**Crystals that contain tungsten: elastic constant C13, shear modulus and volume per atom**

UPET calculations at the PET-OMat-S level provide the elastic constant C13, shear modulus and volume per atom listed here for 11 crystals that contain tungsten.

```
crystal	structure	C13 (GPa)	shear modulus (GPa)	volume per atom (Å³)
NbWB4	P-6m2	192.66	198	9.6
NbW2Mo	P4mm	164.98	102	16.5
TaNi6W	P-6m2	143.75	94	12.1
TiTaAlW	P4mm	117.68	81	16.6
TiAl6W	P4/mmm	60.02	81	15.4
Ti2Fe8WMo	P3m1	93.49	77	12.3
Ti3W5	R32	179.42	65	16.4
RuWN2	P3m1	216.44	53	11.5
TiWSN	P-6m2	181.42	48	12.6
TaWS8	P422	17.49	38	18.3
HfWTe8	P422	11.20	15	30.3
```

Elastic constant C13 and volume per atom tend to move in opposite directions here: a larger volume per atom mostly comes with a lower elastic constant C13. NbW2Mo and Ti2Fe8WMo go against this tendency. The volume per atom of NbW2Mo is larger (16.5 Å³ against 12.3 Å³), but its elastic constant C13 is higher (164.98 GPa against 93.49 GPa). With 216.44 GPa, RuWN2 has the highest elastic constant C13 listed, while HfWTe8 has the lowest at 11.20 GPa.